The table lists 7 crystals of three elements with their density of states near the Fermi level and density of states at the Fermi level, calculated with LDA in GPAW. The crystal structures had been relaxed beforehand with PBE+D3(BJ). Values of mean atomic mass follow directly from the chemical formula.

| crystal | structure | DOS within 0.2 eV of the Fermi level (states/eV per atom) | mean atomic mass (u) | DOS at the Fermi level (states/eV per atom) |
|---|---|---|---|---|
| TiSnS4 | P2/m | 0.2 | 49.1 | 0.183 |
| TiSeS | P-3m1 | 0.3 | 53.0 | 0.327 |
| HfPtTe4 | P2/m | 0.4 | 147.3 | 0.385 |
| TaSnTe4 | P2/m | 0.4 | 135.0 | 0.452 |
| TaSnS4 | P2/m | 0.4 | 71.3 | 0.483 |
| TaSnSe4 | P2/m | 0.4 | 102.6 | 0.509 |
| TiPS3 | R-3 | 0.6 | 35.0 | 0.606 |

Crystals with a higher density of states at the Fermi level mostly have a higher density of states near the Fermi level as well. The highest density of states at the Fermi level in the table is found for TiPS3 (0.606 states/eV per atom), the lowest for TiSnS4 (0.183 states/eV per atom).